## Table of lattice parameter a and band gap for crystals of space group P3m1 that contain germanium

This table holds 10 crystals of space group P3m1 that contain germanium. Its columns give the lattice parameter a and band gap. All values came from LAK calculations in VASP.

| crystal | a (Å) | band gap (eV) |
|---|---|---|
| Si2GeC3 | 3.1480 | 1.79 |
| ZnGeN2 | 3.2231 | 0.00 |
| Si4GeC | 3.6642 | 0.00 |
| Ge3C | 3.6900 | 0.00 |
| SiGe2C | 3.7785 | 0.00 |
| SiGe | 3.9716 | 0.99 |
| Si5Ge7 | 3.9741 | 0.68 |
| SiGe5 | 4.0517 | 0.71 |
| Ge2Pb3C | 4.3618 | 0.00 |
| SiGe2Pb3 | 4.5707 | 0.00 |

Lattice parameter a and band gap showed no clear relation in this table.